### Table of change in volume per atom and distance to the site's neighbours for cobalt-doped crystals

We look at 15 cobalt-doped crystals in this table. The change in volume per atom and distance to the site's neighbours were calculated with r2SCAN, using the unnamed code.

```
crystal     crystal structure                      defect  change in volume (%)  mean distance to neighbours (Å)
LiO                  P6_3/mmc  Co-doped, cell of 72 atoms                  0.25                           2.0854
Si9Ge                      Cm  Co-doped, cell of 30 atoms                 -1.37                           2.2243
Cu2ZnSnS4                 I-4  Co-doped, cell of 40 atoms                 -1.89                           2.2546
NiSi2                fluorite  Co-doped, cell of 24 atoms                 -1.23                           2.2973
Cu2ZnSnSe4                I-4  Co-doped, cell of 32 atoms                  0.73                           2.4092
Ti2AlPt2P                 R3m  Co-doped, cell of 24 atoms                 -2.23                           2.4305
Ga5Ni                  I4/mcm  Co-doped, cell of 24 atoms                 -0.54                           2.5322
AlPt                    P2_13  Co-doped, cell of 64 atoms                 -0.50                           2.5489
GaFe3                P6_3/mmc  Co-doped, cell of 24 atoms                 -0.20                           2.5667
AgI               zinc blende  Co-doped, cell of 32 atoms                 -1.30                           2.6268
Zr3Ni3Sb4               I-43d  Co-doped, cell of 40 atoms                  0.05                           2.6306
Pt2Si                  I4/mmm  Co-doped, cell of 24 atoms                 -1.72                           2.6354
VIr3               Cu3Au type  Co-doped, cell of 32 atoms                 -0.83                           2.6531
Os                        hcp  Co-doped, cell of 36 atoms                 -0.64                           2.6886
Ag3Pt              Cu3Au type  Co-doped, cell of 32 atoms                 -0.28                           2.8441
```

Of all crystals here, Co-doped Cu2ZnSnSe4 has the largest change in volume per atom: 0.73 %. Co-doped Ti2AlPt2P has the smallest change in volume per atom: -2.23 %. Knowing the change in volume per atom of a crystal in this table does not tell you much about its distance to the site's neighbours. Among the crystals that contain silicon, 3 in all, the mean change in volume per atom is -1.44 %. Among the others it is -0.61 %.